### Results for crystals that contain tantalum: shear modulus, bulk modulus and longitudinal speed of sound

The table lists shear modulus, bulk modulus and longitudinal speed of sound for 17 crystals that contain tantalum, calculated with PET-OMAD-S in UPET.

| crystal | shear modulus (GPa) | bulk modulus (GPa) | longitudinal speed of sound (km/s) |
|---|---|---|---|
| TaCu3Se4 (P-43m) | 21.5 | 35.5 | 3.14 |
| TaNbSb4 (P2/c) | 68.5 | 104.7 | 4.54 |
| TiTaNb2 (Pmmm) | 19.9 | 140.9 | 4.09 |
| ScTaO4 (C2/c) | 64.5 | 161.5 | 5.79 |
| TaNb2P3 (P-3m1) | 50.4 | 181.6 | 5.58 |
| Ta2CS (R-3m) | 68.0 | 203.1 | 4.84 |
| TaMoSi (Fmmm) | 105.0 | 213.2 | 5.60 |
| TaMo (Cmmm) | 61.2 | 218.5 | 4.62 |
| TaAgW3 (Cm) | 75.4 | 240.3 | 4.44 |
| TaCuRu2 (Heusler) | 73.1 | 240.4 | 5.04 |
| TaWMo2 (Cmm2) | 87.8 | 247.5 | 5.01 |
| ZrTaN2 (Pmma) | 156.6 | 273.7 | 6.53 |
| HfTa2MoC4 (Pmm2) | 148.4 | 287.8 | 6.14 |
| TaNb4VN6 (Amm2) | 174.4 | 299.6 | 7.52 |
| TaNbCN (P4/mmm) | 154.5 | 310.8 | 6.67 |
| TaNbWC3 (I4mm) | 143.5 | 311.4 | 6.29 |
| TaNbV4N6 (Amm2) | 187.8 | 313.7 | 8.11 |

Of all entries, TaNbV4N6 has the highest shear modulus, 187.8 GPa, and TiTaNb2 the lowest, 19.9 GPa. On the whole, bulk modulus follows shear modulus. Entries with a higher shear modulus mostly show a higher bulk modulus. Compare TaNbSb4 (shear modulus 68.5 GPa, bulk modulus 104.7 GPa) with TaNb2P3 (shear modulus 50.4 GPa, bulk modulus 181.6 GPa). Here the crystal with the higher shear modulus has the lower bulk modulus.